**A table of distance to the site's neighbours, density of states near the Fermi level and change in volume per atom for copper-doped crystals**

For 17 copper-doped crystals, the distance to the site's neighbours, density of states near the Fermi level and change in volume per atom were calculated with PBE, using VASP 6.6.1. The results are gathered in the table below.

```json
[
  {"crystal": "Ni7Pt", "crystal structure": "Fm-3m", "defect": "Cu-doped, cell of 32 atoms", "mean distance to neighbours (Å)": 2.5610, "DOS within 0.4 eV of the Fermi level (states/eV per atom)": 1.5, "change in volume (%)": 0.227},
  {"crystal": "Pt", "crystal structure": "fcc", "defect": "Cu-doped, cell of 27 atoms", "mean distance to neighbours (Å)": 2.7650, "DOS within 0.4 eV of the Fermi level (states/eV per atom)": 1.5, "change in volume (%)": -0.764},
  {"crystal": "TaCo2", "crystal structure": "cubic Laves", "defect": "Cu-doped, cell of 24 atoms", "mean distance to neighbours (Å)": 2.3963, "DOS within 0.4 eV of the Fermi level (states/eV per atom)": 1.4, "change in volume (%)": 0.446},
  {"crystal": "Ir", "crystal structure": "fcc", "defect": "Cu-doped, cell of 27 atoms", "mean distance to neighbours (Å)": 2.7363, "DOS within 0.4 eV of the Fermi level (states/eV per atom)": 1.0, "change in volume (%)": -0.409},
  {"crystal": "Ca2LiMg", "crystal structure": "Heusler", "defect": "Cu-doped, cell of 32 atoms", "mean distance to neighbours (Å)": 3.2693, "DOS within 0.4 eV of the Fermi level (states/eV per atom)": 0.9, "change in volume (%)": -1.884},
  {"crystal": "AuPd", "crystal structure": "R-3m", "defect": "Cu-doped, cell of 32 atoms", "mean distance to neighbours (Å)": 2.8344, "DOS within 0.4 eV of the Fermi level (states/eV per atom)": 0.6, "change in volume (%)": -0.458},
  {"crystal": "CaPt2", "crystal structure": "cubic Laves", "defect": "Cu-doped, cell of 24 atoms", "mean distance to neighbours (Å)": 2.6591, "DOS within 0.4 eV of the Fermi level (states/eV per atom)": 0.6, "change in volume (%)": -0.608},
  {"crystal": "TaAl3", "crystal structure": "Cu3Au type", "defect": "Cu-doped, cell of 32 atoms", "mean distance to neighbours (Å)": 2.8013, "DOS within 0.4 eV of the Fermi level (states/eV per atom)": 0.5, "change in volume (%)": -0.800},
  {"crystal": "LaNiIrAs2", "crystal structure": "P4/nmm", "defect": "Cu-doped, cell of 30 atoms", "mean distance to neighbours (Å)": 2.5425, "DOS within 0.4 eV of the Fermi level (states/eV per atom)": 0.5, "change in volume (%)": 0.546},
  {"crystal": "PdPb2", "crystal structure": "I4/mcm", "defect": "Cu-doped, cell of 24 atoms", "mean distance to neighbours (Å)": 2.9870, "DOS within 0.4 eV of the Fermi level (states/eV per atom)": 0.5, "change in volume (%)": -0.028},
  {"crystal": "NaLiHg", "crystal structure": "P-6m2", "defect": "Cu-doped, cell of 36 atoms", "mean distance to neighbours (Å)": 2.7268, "DOS within 0.4 eV of the Fermi level (states/eV per atom)": 0.5, "change in volume (%)": -0.814},
  {"crystal": "FeNiB2", "crystal structure": "Amm2", "defect": "Cu-doped, cell of 24 atoms", "mean distance to neighbours (Å)": 2.1989, "DOS within 0.4 eV of the Fermi level (states/eV per atom)": 0.4, "change in volume (%)": 0.870},
  {"crystal": "AlNi", "crystal structure": "P4/mmm", "defect": "Cu-doped, −1% biaxial strain in the (001) plane, cell of 32 atoms", "mean distance to neighbours (Å)": 2.5339, "DOS within 0.4 eV of the Fermi level (states/eV per atom)": 0.4, "change in volume (%)": 0.420},
  {"crystal": "Al4Ni3Pt", "crystal structure": "P4/mmm", "defect": "Cu-doped, cell of 32 atoms", "mean distance to neighbours (Å)": 2.5558, "DOS within 0.4 eV of the Fermi level (states/eV per atom)": 0.4, "change in volume (%)": 0.630},
  {"crystal": "MgIn3Pt2", "crystal structure": "R3m", "defect": "Cu-doped, cell of 24 atoms", "mean distance to neighbours (Å)": 2.7598, "DOS within 0.4 eV of the Fermi level (states/eV per atom)": 0.4, "change in volume (%)": -0.396},
  {"crystal": "CoNi3Si8", "crystal structure": "Pmmm", "defect": "Cu-doped, cell of 24 atoms", "mean distance to neighbours (Å)": 2.4050, "DOS within 0.4 eV of the Fermi level (states/eV per atom)": 0.3, "change in volume (%)": 1.732},
  {"crystal": "Co3NiSi8", "crystal structure": "Pmmm", "defect": "Cu-doped, cell of 24 atoms", "mean distance to neighbours (Å)": 2.3955, "DOS within 0.4 eV of the Fermi level (states/eV per atom)": 0.2, "change in volume (%)": 1.346}
]
```

If we compare the distance to the site's neighbours with the change in volume per atom, we see a general tendency for a larger distance to the site's neighbours to come with a smaller change in volume per atom. The tendency is not without exceptions. Compare Cu-doped PdPb2 with Cu-doped NaLiHg: the distance to the site's neighbours of Cu-doped PdPb2, 2.9870 Å, is larger than the 2.7268 Å of Cu-doped NaLiHg, and yet the change in volume per atom of Cu-doped PdPb2, -0.028 %, is larger than that of Cu-doped NaLiHg, -0.814 %.